Listed here are 6 point defects in crystals that contain oxygen together with their defect formation energy and gap between filled and empty levels, each value having been calculated at the LDA level in ABINIT.

```
crystal    crystal structure                                                   defect  defect formation energy (eV)  gap between filled and empty levels (eV)
YScTa2O8                  P2               Ta vacancy (site 2 of 2), cell of 23 atoms                        18.812                                      0.00
K3TaSb2O9              P-3m1                             Sb vacancy, cell of 29 atoms                        13.669                                      0.00
YNbO4                   P2_1  O vacancy (next to 2 Nb, 4 O and 2 Y), cell of 23 atoms                         5.805                                      0.10
Mg2SiGeO6                 R3        Ge-on-Mg antisite (site 2 of 2), cell of 40 atoms                         5.569                                      2.68
SiGeO4                  P2_1                O vacancy (site 4 of 4), cell of 23 atoms                         4.299                                      4.34
Al2GaInO6                 Cm        In-on-Al antisite (site 2 of 2), cell of 30 atoms                         4.264                                      2.68
```

Among the crystals in the table, the Ta vacancy in YScTa2O8 has the highest defect formation energy, at 18.812 eV, while the In-on-Al antisite in Al2GaInO6 has the lowest, at 4.264 eV. As a rule, those crystals whose defect formation energy is higher have a gap between filled and empty levels that is smaller. An exception is the O vacancy in SiGeO4 compared with the In-on-Al antisite in Al2GaInO6. Its defect formation energy is higher: 4.299 eV versus 4.264 eV. Its gap between filled and empty levels is larger: 4.34 eV versus 2.68 eV.